Bulk moduli of crystals that contain aluminium

We run revPBE calculations in the unnamed code on 8 crystals that contain aluminium and collect their bulk moduli in the table below. Unlike the other columns, the mean atomic mass follows from the formula rather than from the calculations.

| crystal | mean atomic mass (u) | bulk modulus (GPa) |
|---|---|---|
| Al2Cu (I4/mcm) | 39.2 | 96 |
| TiAl3 (I4/mmm) | 32.2 | 102 |
| LaAlO3 (cubic perovskite) | 42.8 | 182 |
| RuAl (CsCl type) | 64.0 | 196 |
| PtAl2 (fluorite) | 83.0 | 125 |
| CdAl2O4 (spinel) | 32.9 | 165 |
| MgAl2O4 (spinel) | 20.3 | 173 |
| AuAl2 (fluorite) | 83.6 | 100 |

If we scan the bulk modulus column, RuAl comes out on top and Al2Cu ends up at the bottom. If we plot mean atomic mass against bulk modulus for these crystals, we get no clear pattern.